For 9 crystals that contain tantalum, the volume per atom, density and minimum optical phonon frequency were computed with PET-OMAD-S+D3(BJ), using UPET. The results are given in the table. The mean atomic mass is included for reference. It is fixed by the formula, not computed.

```json
[
  {"crystal": "TaSbO5 (I4mm)", "mean atomic mass (u)": 54.7, "volume per atom (Å³)": 18.29, "density (g/cm³)": 5.0, "min. optical phonon at Γ (cm⁻¹)": -146},
  {"crystal": "TaNb2VO10 (Cm)", "mean atomic mass (u)": 41.3, "volume per atom (Å³)": 12.85, "density (g/cm³)": 5.3, "min. optical phonon at Γ (cm⁻¹)": -168},
  {"crystal": "TaVO5 (Pmn2_1)", "mean atomic mass (u)": 44.6, "volume per atom (Å³)": 12.72, "density (g/cm³)": 5.8, "min. optical phonon at Γ (cm⁻¹)": 15},
  {"crystal": "Ta3VO10 (Pm)", "mean atomic mass (u)": 53.8, "volume per atom (Å³)": 13.01, "density (g/cm³)": 6.9, "min. optical phonon at Γ (cm⁻¹)": -560},
  {"crystal": "Ta3SbO10 (Pm)", "mean atomic mass (u)": 58.9, "volume per atom (Å³)": 13.67, "density (g/cm³)": 7.2, "min. optical phonon at Γ (cm⁻¹)": 38},
  {"crystal": "NaTaSeS (P-6m2)", "mean atomic mass (u)": 78.7, "volume per atom (Å³)": 17.73, "density (g/cm³)": 7.4, "min. optical phonon at Γ (cm⁻¹)": 43},
  {"crystal": "TaNb2VN4 (Pmm2)", "mean atomic mass (u)": 59.2, "volume per atom (Å³)": 9.90, "density (g/cm³)": 9.9, "min. optical phonon at Γ (cm⁻¹)": 177},
  {"crystal": "TaAs2 (C2/m)", "mean atomic mass (u)": 110.3, "volume per atom (Å³)": 17.07, "density (g/cm³)": 10.7, "min. optical phonon at Γ (cm⁻¹)": 123},
  {"crystal": "LuTaO4 (P-4m2)", "mean atomic mass (u)": 70.0, "volume per atom (Å³)": 10.82, "density (g/cm³)": 10.7, "min. optical phonon at Γ (cm⁻¹)": -63}
]
```

Crystals with a higher mean atomic mass mostly have a higher minimum optical phonon frequency as well, though this is a tendency and not a strict rule. TaSbO5 and TaVO5 go against this trend. TaSbO5 has the higher mean atomic mass of the two (54.7 u against 44.6 u), yet its minimum optical phonon frequency (-146 cm⁻¹) is lower than that of TaVO5 (15 cm⁻¹). Of all the crystals listed, TaNb2VN4 has the highest minimum optical phonon frequency, at 177 cm⁻¹. The lowest value belongs to Ta3VO10, at -560 cm⁻¹. A word on the phonon frequencies listed here: by convention a negative value stands for an imaginary frequency, and any such value shows that the structure is unstable in this form.